The table listed the band gaps of 13 crystals that contain gallium, calculated with HSE06 in the unnamed plane-wave code. Unlike the other columns, the mean atomic mass was derived from the formula rather than calculated.

\begin{tabular}{lrrr}
\hline
crystal & structure & band gap (eV) & mean atomic mass (u) \\
\hline
GaAl3As4 & Amm2 & 2.0 & 56 \\
GaAlN2 & R3m & 4.0 & 31 \\
GaAsO4 & P3\_121 & 5.4 & 35 \\
GaInP2 & P-4m2 & 1.8 & 62 \\
Al2GaP3 & I-4m2 & 2.3 & 36 \\
GaAs & zinc blende & 1.4 & 72 \\
GaAlN2 & P3m1 & 4.2 & 31 \\
Ga2O3 & P-3m1 & 4.2 & 37 \\
GaN & rock salt & 2.0 & 42 \\
Ga2O3 & corundum & 4.6 & 37 \\
Ga2O3 & C2/m & 4.2 & 37 \\
GaP & R-3m & 1.4 & 50 \\
GaAlP2 & P-4m2 & 2.3 & 40 \\
\hline
\end{tabular}

A larger band gap mostly went together with a lower mean atomic mass. An exception was Ga2O3 (corundum): its band gap of 4.6 eV was larger than the 4.0 eV of GaAlN2 (R3m), yet its mean atomic mass, 37 u, was higher than that of GaAlN2 (R3m), 31 u. A mean band gap of 4.6 eV was found for the 4 crystals that contain oxygen, compared with 2.4 eV for the remainder.